### A comparison of distance to the site's neighbours and change in volume per atom across point defects in crystals that contain titanium

Calculations with PET-OMAD-S in UPET provide the distance to the site's neighbours and change in volume per atom of 19 point defects in crystals that contain titanium, which are set out in the table below.

| crystal | crystal structure | defect | mean distance to neighbours (Å) | change in volume (%) |
|---|---|---|---|---|
| TiTaSiGe | Pmm2 | 12.5% Al | 2.8053 | 0.11 |
| Ti5TaSi2C4 | P3m1 | 16.7% Ga | 2.8959 | 0.54 |
| TiAl4Cu | I4/mmm | 6.25% Ge | 2.6562 | -0.55 |
| Ti3InC | Pm-3m | 25% Mg | 2.9612 | 0.10 |
| Ti2InN | P6_3/mmc | Ga-doped, cell of 32 atoms | 2.9665 | -1.21 |
| BaTiO3 | R3m | 7.14% Si | 1.9903 | 0.43 |
| TiAl10Mo | P312 | Hg-doped, cell of 36 atoms | 2.8543 | 1.27 |
| Ti4WC5 | R-3m | 20% N | 2.1796 | -0.68 |
| Ti | Cmmm | 8.33% Hf, +3% biaxial strain in the (10-10) plane | 3.0176 | 1.44 |
| TiWN2 | P-6m2 | 12.5% C | 2.1515 | 0.69 |
| HfTiSi2 | Cm | 12.5% Ge | 2.6504 | 0.86 |
| Ti5Ga3 | P6_3/mcm | 8.33% Zn | 2.7489 | -0.28 |
| Ti2CN | P-3m1 | 12.5% Hf | 2.1925 | 3.15 |
| TiAl6Mo | C2/m | Sn-doped, cell of 24 atoms | 2.8571 | 1.77 |
| HfTi4N5 | R-3m | Na-doped, cell of 40 atoms | 2.2481 | -0.39 |
| Ti2CuS4 | spinel | Ga-doped, cell of 28 atoms | 2.2678 | 1.25 |
| TiNbAl6 | C2/m | 8.33% Zn | 2.7929 | -0.49 |
| Ti2SiGe | C2/m | Sb-doped, cell of 28 atoms | 2.9223 | 3.35 |
| Ti3NbN4 | Cmmm | 12.5% C | 2.0910 | 0.84 |

Of all the crystals listed, Sb-doped Ti2SiGe shows the largest change in volume per atom (3.35 %), while the smallest change in volume per atom belongs to Ga-doped Ti2InN (-1.21 %). In this table, the change in volume per atom and the distance to the site's neighbours do not appear to be related in any clear way. Although the change in volume per atom of Hg-doped TiAl10Mo (1.27 %) is almost identical to that of Ga-doped Ti2CuS4 (1.25 %), the two differ markedly in distance to the site's neighbours, with 2.8543 Å against 2.2678 Å.